Results for crystals that contain molybdenum: density and Fermi velocity

Calculations with PBEsol in VASP gave the density and Fermi velocity of the 8 crystals that contain molybdenum listed here. Mean atomic masses were taken from the formulas and did not come from the calculations.

| crystal | structure | mean atomic mass (u) | density (g/cm³) | mean Fermi velocity (×10⁵ m/s) |
|---|---|---|---|---|
| Pt2Mo | Immm | 162 | 18.1 | 5.39 |
| TaMo3 | P4/mmm | 117 | 12.3 | 6.93 |
| LuVMo2 | P2/m | 104 | 10.5 | 3.67 |
| CoMo | Pmma | 77 | 10.3 | 3.89 |
| InFeMo | I4mm | 89 | 9.7 | 2.76 |
| CrMoC2 | Pmm2 | 43 | 7.8 | 4.03 |
| TiMo | R-3m | 72 | 7.6 | 4.18 |
| MgMo | CsCl type | 60 | 6.0 | 3.79 |

As a tendency, the density was higher for crystals with a higher mean atomic mass. Against this tendency, the density of InFeMo (9.7 g/cm³) was lower than that of CoMo (10.3 g/cm³), even though its mean atomic mass was higher (89 u against 77 u). The lower density of InFeMo compared with CoMo, despite its heavier atoms, came from its larger volume per atom: 15.257 Å³ against 12.469 Å³. Of all entries, the density of Pt2Mo was highest (18.1 g/cm³), and that of MgMo was lowest (6.0 g/cm³).